## Table of minimum direct gap and density for crystals that contain sodium

We ran PBE calculations in VASP for 7 crystals that contain sodium, and the table gives their minimum direct gap and density. The mean atomic mass is fixed by the chemical formula rather than computed.

```json
[
  {"crystal": "NaLaZrHfO6", "structure": "I-4", "mean atomic mass (u)": 52.76, "minimum direct gap (eV)": 3.89, "density (g/cm³)": 6.426},
  {"crystal": "NaC", "structure": "I4_1/acd", "mean atomic mass (u)": 17.50, "minimum direct gap (eV)": 3.53, "density (g/cm³)": 1.601},
  {"crystal": "Na2ZnS2", "structure": "P2_1/c", "mean atomic mass (u)": 35.10, "minimum direct gap (eV)": 2.30, "density (g/cm³)": 2.681},
  {"crystal": "NaBiO2", "structure": "P6_3/mmc", "mean atomic mass (u)": 65.99, "minimum direct gap (eV)": 1.76, "density (g/cm³)": 5.625},
  {"crystal": "Na2CuBr2Cl", "structure": "P3m1", "mean atomic mass (u)": 50.80, "minimum direct gap (eV)": 1.37, "density (g/cm³)": 3.602},
  {"crystal": "NaBeAs", "structure": "P6_3/mmc", "mean atomic mass (u)": 35.64, "minimum direct gap (eV)": 1.34, "density (g/cm³)": 3.095},
  {"crystal": "NaLiS2", "structure": "P3m1", "mean atomic mass (u)": 23.51, "minimum direct gap (eV)": 1.06, "density (g/cm³)": 1.966}
]
```

NaLaZrHfO6 tops the table in density with 6.426 g/cm³, while NaC comes last with 1.601 g/cm³. There is a tendency for the mean atomic mass to be higher in crystals whose density is higher.

Compare NaLaZrHfO6 with NaBiO2. With 6.426 g/cm³, NaLaZrHfO6 has a higher density than NaBiO2 (5.625 g/cm³), and still its mean atomic mass of 52.76 u is lower than that of NaBiO2, which is 65.99 u. Although the atoms of NaBiO2 are heavier, it is the less dense of the two, because its volume per atom is 19.48 Å³ compared with 13.63 Å³ for NaLaZrHfO6.